Table 1 gives calculated values of density of states near the Fermi level, density and volume per atom for 15 crystals of space group Pmn2_1. The calculations used LDA and were run in SIESTA. Unlike the other columns, the mean atomic mass comes from the formula alone.

```
crystal,mean atomic mass (u),DOS within 0.2 eV of the Fermi level (states/eV per atom),density (g/cm³),volume per atom (Å³)
TiCoSiGe,51.88,0.53,6.635,12.98
TiWSi2,71.97,0.50,8.530,14.01
TiNiGe2,62.95,0.45,7.418,14.09
CuSnSb,101.34,0.39,7.682,21.91
AuSnSb,145.81,0.38,9.629,25.15
InCuAgSn,101.24,0.35,8.718,19.28
TiNiSiGe,51.82,0.32,6.529,13.18
ZrTiSi2,48.82,0.29,5.184,15.64
PtSnSb,145.18,0.29,10.537,22.88
ZrNiSi2,51.52,0.28,6.217,13.76
ZrPtSi2,85.62,0.27,9.342,15.22
NiPtSi2,77.49,0.27,9.733,13.22
NiPdGe2,77.59,0.26,9.036,14.26
Pd2GeSn,101.05,0.24,9.774,17.17
NiIrSi2,76.77,0.18,9.876,12.91
```

Across the table, the volume per atom is largest for AuSnSb and smallest for NiIrSi2. The two values are 25.15 Å³ and 12.91 Å³. Crystals with a higher mean atomic mass tend to have a larger volume per atom. One exception concerns NiPtSi2 and ZrTiSi2. Of the two, NiPtSi2 has the higher mean atomic mass, at 77.49 u compared with 48.82 u. Its volume per atom of 13.22 Å³ is nevertheless smaller than the 15.64 Å³ found for ZrTiSi2. A mean volume per atom of 23.31 Å³ is found for the 3 crystals that contain antimony. The other crystals give a mean of 14.64 Å³.

Calculated with LDA, volumes are usually a little too small. Densities come out slightly too high in consequence. Not every crystal considered here is known to be producible. Calculations of this type cannot decide that question, and some of the crystals exist only in theory.